Below you will find 15 films with (100) faces that contain oxygen, each with its surface energy and band gap. These numbers were calculated, not measured: the method is LDA, and the program is CP2K 2026.2.

| crystal | crystal structure | film | surface energy (J/m²) | band gap (eV) |
|---|---|---|---|---|
| VAlO4(100) | I-4m2 | 5.5 Å | 1.1 | 0.61 |
| BSbO4(100) | I-4 | 4.8 Å | 1.1 | 3.26 |
| ZrO2(100) | P4_2/nmc | 3.6 Å | 1.2 | 3.48 |
| Ga2O3(100) | C2/m | 12.1 Å | 0.8 | 2.19 |
| SiO2(100) | rutile | 10.6 Å | 1.7 | 4.88 |
| SnSiO4(100) | Pmn2_1 | 8.9 Å | 1.7 | 0.51 |
| SiGeO4(100) | P-42_1m | 6.5 Å | 1.5 | 3.24 |
| Al2O3(100) | C2/m | 11.5 Å | 0.9 | 4.60 |
| VO2(100) | P4_2/mnm | 4.5 Å | 1.3 | 0.00 |
| CaSO4(100) | Cmcm | 3.5 Å | 0.5 | 5.06 |
| KLaTi2O6(100) | I-42m | 10.9 Å | 1.2 | 2.38 |
| LaAlO3(100) | I4/mcm | 8.1 Å | 1.7 | 3.66 |
| AlGaO3(100) | C2/m | 11.8 Å | 0.7 | 3.34 |
| TiO2(100) | Pbcn | 6.8 Å | 1.6 | 2.53 |
| BiPO4(100) | Cmcm | 10.5 Å | 0.6 | 2.99 |

If you compare the surface energy with the band gap, no clear pattern shows up in this table. The crystals that contain silicon, 3 in all, have a mean surface energy of 1.6 J/m², while the other crystals have a mean of 1.1 J/m².